Calculated outward shift of the neighbours, defect formation energy and maximum shift of a host atom of point defects in crystals that contain nitrogen

This table collects the outward shift of the neighbours, defect formation energy and maximum shift of a host atom of 12 point defects in crystals that contain nitrogen. Each value was calculated in VASP with PBEsol.

| crystal | crystal structure | defect | mean outward shift of neighbours (Å) | defect formation energy (eV) | max. shift of a host atom (Å) |
|---|---|---|---|---|---|
| Si5GeN8 | Pm | Si-on-N antisite (site 8 of 8), cell of 28 atoms | 0.27 | 8.4 | 0.52 |
| Al2Ga3InN6 | P3m1 | In-on-N antisite (site 1 of 6), cell of 36 atoms | 0.44 | 6.7 | 0.82 |
| Hf2Ti2CN3 | P4/mmm | N vacancy (next to 4 Hf and 2 Ti), cell of 31 atoms | 0.07 | 3.7 | 0.10 |
| Hf2NbCN2 | P3m1 | Nb vacancy, cell of 23 atoms | 0.07 | 3.5 | 0.12 |
| HfTi2Nb2N5 | C2/m | N vacancy (next to 2 Hf, 1 Nb and 3 Ti), cell of 29 atoms | 0.07 | 3.0 | 0.12 |
| ScAlInN3 | P3m1 | N vacancy (next to 3 In and 3 Sc), −1.5% biaxial strain in the (0001) plane, cell of 23 atoms | 0.00 | 2.7 | 0.05 |
| MgGeN2 | P3m1 | N vacancy (next to 3 Ge and 1 Mg), +2% biaxial strain in the (0001) plane, cell of 35 atoms | 0.01 | 2.3 | 0.07 |
| Si4GeSnN8 | Pm | Ge-on-Si antisite (site 3 of 4), cell of 28 atoms | 0.08 | 2.2 | 0.11 |
| SiGeSnN4 | Pm | Ge-on-Si antisite (site 1 of 2), cell of 28 atoms | 0.08 | 2.0 | 0.09 |
| InBSbN | R3m | N vacancy, cell of 27 atoms | -0.73 | 1.3 | 0.73 |
| HfTaNb2N4 | P3m1 | Ta-on-Nb antisite (site 1 of 2), cell of 32 atoms | -0.01 | 0.2 | 0.01 |
| TaNb4N5 | P-6m2 | Ta-on-Nb antisite (site 1 of 2), cell of 40 atoms | -0.01 | 0.0 | 0.01 |

Crystals with a larger outward shift of the neighbours tend to have a higher defect formation energy as well. The trend does not hold for the Ge-on-Si antisite in SiGeSnN4 and the N vacancy in ScAlInN3. Although the outward shift of the neighbours of the Ge-on-Si antisite in SiGeSnN4 is larger, at 0.08 Å compared with 0.00 Å, its defect formation energy is lower: 2.0 eV against 2.7 eV. The largest outward shift of the neighbours in the table belongs to the In-on-N antisite in Al2Ga3InN6 (0.44 Å), the smallest to the N vacancy in InBSbN (-0.73 Å). The defect energies are for neutral defects, with atoms exchanged against the pure elements.